# Computed distance to the site's neighbours and change in volume per atom for point defects in crystals that contain aluminium

Here we look at 11 point defects in crystals that contain aluminium. For each one, PBE calculations in CP2K 2026.2 gave the distance to the site's neighbours and change in volume per atom shown in the table.

| crystal | crystal structure | defect | mean distance to neighbours (Å) | change in volume (%) |
|---|---|---|---|---|
| Al3Ni5 | Cmmm | 20% Cu, −2% biaxial strain in the (001) plane | 2.579 | 1.474 |
| Ba3Al2Si2 | Immm | 25% Ge | 2.617 | 1.001 |
| AlGa4P5 | I-4m2 | 20% Ge | 2.546 | 3.365 |
| AlGa5N6 | P3m1 | 16.7% O | 2.061 | 2.950 |
| AlIn4As5 | R3m | 8.33% Cd | 2.651 | -0.129 |
| AlP | wurtzite | 12.5% Sn | 2.598 | 3.905 |
| Al2In2SbAs2P | Pmm2 | 25% Se | 2.703 | 2.169 |
| Ta3Al5 | Pmmm | 20% Sn | 2.968 | 5.600 |
| Al2Cu | antifluorite | 12.5% Co | 2.423 | -0.708 |
| Al5In3Sb8 | Pm | Te-doped, cell of 32 atoms | 2.854 | 1.335 |
| MgAl3 | Cmmm | Ga-doped, cell of 32 atoms | 2.904 | -0.776 |

The largest distance to the site's neighbours in the table belongs to Ta3Al5 with 20% Sn (2.968 Å), the smallest to AlGa5N6 with 16.7% O (2.061 Å). Sorting by distance to the site's neighbours does not sort the crystals by change in volume per atom in any clear way, so the two seem unrelated in this table. Ba3Al2Si2 with 25% Ge and AlP with 12.5% Sn have nearly the same distance to the site's neighbours (2.617 Å and 2.598 Å), but their change in volume per atom differs clearly: 1.001 % against 3.905 %.